### Crystals of space group P-3 compared by density and mean nearest-neighbour distance

Calculations with MACE-MPA-0 in MACE supplied the density and mean nearest-neighbour distance for the 9 crystals of space group P-3 listed here. The mean atomic mass in the table is not a result of the calculations. It follows directly from the chemical formula.

| crystal | density (g/cm³) | mean nearest-neighbour distance (Å) | mean atomic mass (u) |
|---|---|---|---|
| BaLi2MgAs2O8 | 4.30 | 1.8744 | 32.4 |
| Ba3P6N8O6 | 4.35 | 1.7369 | 35.0 |
| Na2TeO3 | 3.90 | 2.0823 | 36.9 |
| CsSbP2O8 | 3.78 | 1.7167 | 37.1 |
| KNa3Te2O6 | 3.78 | 2.1135 | 38.3 |
| K3NaTe2O6 | 3.54 | 2.1759 | 41.0 |
| LaYCl6 | 3.50 | 2.8300 | 55.1 |
| La2Br3Cl3 | 4.34 | 2.9814 | 78.0 |
| Tl2SnAs2S6 | 4.82 | 2.4876 | 79.1 |

In this table, the mean nearest-neighbour distance and the density show no clear relation to each other. Those 3 crystals that contain sodium average 3.74 g/cm³ in density, while the remaining ones average 4.18 g/cm³.